A table of band gap, formation energy and density for crystals that contain boron

Below are the band gap, formation energy and density of 12 crystals that contain boron, obtained from AM05 calculations in VASP.

```
crystal             band gap (eV)  formation energy (eV/atom)  density (g/cm³)
CsBSe3 (P2_1/c)              1.69                       -0.59             4.18
Ga3BP2N2 (P-4m2)             0.26                       -0.30             4.83
Al3BP2N2 (P-4m2)             0.23                       -0.71             2.94
V3B2 (P4/mbm)                0.00                       -0.78             6.02
ThB12 (Fm-3m)                0.00                       -0.27             5.57
Cd3Si3B2C2 (P-6m2)           0.00                        0.74             5.45
W2B (Pbcn)                   0.00                       -0.10            16.41
Hf3TiB4 (Cmmm)               0.00                       -0.37             9.92
CoNiB2 (P4/mmm)              0.00                       -0.12             7.65
NbVBC (P3m1)                 0.00                       -0.56             6.76
Nb3B2 (P4/mbm)               0.00                       -0.69             7.97
Ta3B2 (P4/mbm)               0.00                       -0.73            15.18
```

W2B has the highest density in the table, at 16.41 g/cm³, and Al3BP2N2 the lowest, at 2.94 g/cm³. The density broadly decreases as the band gap increases across the table. One departure from this trend concerns CsBSe3 and Al3BP2N2. Although the band gap of CsBSe3 is larger (1.69 eV versus 0.23 eV), its density is higher (4.18 g/cm³ versus 2.94 g/cm³). Along the series V3B2 6.02 g/cm³, Nb3B2 7.97 g/cm³, Ta3B2 15.18 g/cm³, only one element changes, moving down a group, and the density rises at each step.